## Calculated mean nearest-neighbour distance and formation energy of crystals that contain zirconium

The table lists the mean nearest-neighbour distance and formation energy of 14 crystals that contain zirconium, calculated with PBE in the unnamed plane-wave code.

| crystal | structure | mean nearest-neighbour distance (Å) | formation energy (eV/atom) |
|---|---|---|---|
| ZrWO5 | Pmm2 | 1.89 | -2.530 |
| Zr2HfGeO8 | Pmm2 | 2.02 | -2.806 |
| Zr2HfTiO8 | Pmm2 | 2.03 | -3.235 |
| ZrHfO4 | P-4m2 | 2.07 | -3.396 |
| Ce2ZrCoO6 | Fm-3m | 2.12 | -2.589 |
| ZrTiN2 | C2/m | 2.17 | -1.670 |
| ZrCrN2 | P-3m1 | 2.17 | -0.815 |
| Zr2NbO6 | Immm | 2.18 | -2.972 |
| Ba4ZrHfPb2O12 | P4/mmm | 2.29 | -2.474 |
| ZrTi3S8 | Cmmm | 2.39 | -1.240 |
| Mg2ZrVS6 | R3 | 2.44 | -1.195 |
| ZrIr6Si3Ge3 | P-6m2 | 2.51 | -0.331 |
| ZrTi2Ta2Si5 | R3m | 2.57 | -0.340 |
| ZrAg2 | I4/mmm | 2.92 | -0.068 |

The mean nearest-neighbour distance and the formation energy tend to rise together: a larger mean nearest-neighbour distance usually goes with a higher formation energy. ZrHfO4 and ZrWO5 go against this tendency. The mean nearest-neighbour distance of ZrHfO4 is larger (2.07 Å against 1.89 Å), yet its formation energy is lower: -3.396 eV/atom against -2.530 eV/atom.